### Density, band gap and volume per atom of crystals of space group Amm2

Here are 11 crystals of space group Amm2 with their density, band gap and volume per atom. The values were calculated with r2SCAN+rVV10, using the unnamed code. The mean atomic mass is fixed by the formula, so it is not something the calculations produced.

| crystal | density (g/cm³) | band gap (eV) | volume per atom (Å³) | mean atomic mass (u) |
|---|---|---|---|---|
| Ga3InSb3As | 5.56 | 0.00 | 28.5 | 95.52 |
| WMoSe6 | 6.42 | 0.00 | 24.4 | 94.20 |
| GaCu2Ag4Sn | 9.64 | 0.00 | 16.1 | 93.38 |
| V2CrRh5 | 10.42 | 0.00 | 13.3 | 83.55 |
| Sr2ZrPbO6 | 6.48 | 1.31 | 14.6 | 56.97 |
| BaTiO3 | 6.04 | 2.57 | 12.8 | 46.64 |
| InBPN | 4.18 | 0.00 | 16.9 | 42.65 |
| ScNb2VB4 | 6.08 | 0.00 | 11.1 | 40.62 |
| ScNbGe2F6 | 4.55 | 0.00 | 14.5 | 39.71 |
| B4SbN3 | 2.84 | 0.00 | 15.1 | 25.88 |
| Li12Sc4SO11 | 2.41 | 0.30 | 11.6 | 16.83 |

The density is highest for V2CrRh5 (10.42 g/cm³) and lowest for Li12Sc4SO11 (2.41 g/cm³). There is a tendency for a higher density to go with a higher mean atomic mass. It is a tendency, not a strict rule. Compare Sr2ZrPbO6 with Ga3InSb3As: the density is 6.48 g/cm³ for Sr2ZrPbO6 and 5.56 g/cm³ for Ga3InSb3As, so Sr2ZrPbO6 has the higher density. Even so, its mean atomic mass of 56.97 u is lower than the 95.52 u of Ga3InSb3As. It may look odd that Ga3InSb3As is less dense than Sr2ZrPbO6 when its atoms are heavier. The explanation is that they take up more room, 28.5 Å³ per atom against 14.6 Å³. Density is mean atomic mass over volume per atom, so the extra volume more than makes up for the extra mass. A further case is V2CrRh5 compared with WMoSe6. Its density is higher, 10.42 g/cm³ rather than 6.42 g/cm³, while its mean atomic mass is lower, 83.55 u rather than 94.20 u. The reason WMoSe6 ends up less dense than V2CrRh5, despite heavier atoms, is the room each atom occupies. In WMoSe6 it is 24.4 Å³ per atom, in V2CrRh5 only 13.3 Å³. Density is simply mean atomic mass over volume per atom, and here the volume wins.